Table of lattice parameter a and minimum direct gap for crystals of space group I-42m that contain tellurium

Below are the lattice parameter a and minimum direct gap of 9 crystals of space group I-42m that contain tellurium. The calculations used r2SCAN as implemented in VASP 6.6.1.

\begin{tabular}{lrr}
\hline
crystal & a (Å) & minimum direct gap (eV) \\
\hline
CdCu2GeTe4 & 6.1825 & 0.16 \\
CdCu2SnTe4 & 6.2557 & 0.16 \\
Ag2HgSiTe4 & 6.3244 & 0.19 \\
Cu2HgSiTe4 & 6.1524 & 0.32 \\
ZnCu2SiTe4 & 5.9782 & 0.58 \\
TiCdCu2Te4 & 6.1633 & 0.66 \\
CdCu2SiTe4 & 6.1484 & 0.74 \\
Tl2CdGeTe4 & 8.5752 & 0.76 \\
Mg2GaCuTe4 & 6.2253 & 1.31 \\
\hline
\end{tabular}

Of all entries, Tl2CdGeTe4 has the largest lattice parameter a (8.5752 Å) and ZnCu2SiTe4 the smallest lattice parameter a (5.9782 Å). No clear trend links the minimum direct gap to the lattice parameter a across these crystals.

These results say nothing about whether each crystal can actually be made, and some are known only from calculations.